### Calculated formation energy and volume per atom for crystals of space group C2/c

Using VASP with PBE+U, the formation energy and volume per atom were calculated for 15 crystals of space group C2/c. The table shows the results. Mean atomic masses come straight from the formula, not from the calculations.

```
crystal     formation energy (eV/atom)  mean atomic mass (u)  volume per atom (Å³)
V2Zn2CoO8                        -1.98                    32                 10.59
LiVMo2O8                         -2.22                    31                 11.22
Ca2MnP2O9                        -2.88                    24                 11.38
MnCr2FeO6                        -1.83                    31                 11.43
Mn2SeO4F2                        -1.96                    32                 11.93
VFeGe2O6                         -2.04                    35                 11.98
NiAgW2O8                         -1.72                    55                 12.09
CrGePbO5                         -1.95                    51                 13.00
NaFe2PbF9                        -2.75                    39                 13.88
Sr3MnTlO6                        -2.45                    56                 14.80
MnNi2Ag6O6                       -0.61                    61                 15.77
SrNiSe2O6                        -1.76                    40                 15.85
CsCrCuF6                         -2.70                    40                 16.25
Cs3CoGe2O7                       -1.98                    55                 20.98
Rb3MnAgO4                        -1.44                    54                 21.54
```

The volume per atom ranges from 10.59 Å³ for V2Zn2CoO8 to 21.54 Å³ for Rb3MnAgO4. On the whole, the mean atomic mass is higher where the volume per atom is larger. The tendency does not hold for SrNiSe2O6 and NiAgW2O8: SrNiSe2O6 has the larger volume per atom, 15.85 Å³ against 12.09 Å³, but a lower mean atomic mass, 40 u against 55 u. Another case to look at is Rb3MnAgO4 compared with MnNi2Ag6O6. Although Rb3MnAgO4 has the larger volume per atom of the two, at 21.54 Å³ against 15.77 Å³, its mean atomic mass is lower: 54 u for Rb3MnAgO4, 61 u for MnNi2Ag6O6. Grouping the crystals helps here: the 3 that contain vanadium have a mean volume per atom of 11.26 Å³, the rest a mean of 14.91 Å³. Take VFeGe2O6 (volume per atom 11.98 Å³, mean atomic mass 35 u) and NiAgW2O8 (volume per atom 12.09 Å³, mean atomic mass 55 u): nearly the same volume per atom, but clearly different mean atomic mass. Keep in mind that some of these crystals exist only on paper. Whether each of them can be made is not something these calculations tell us.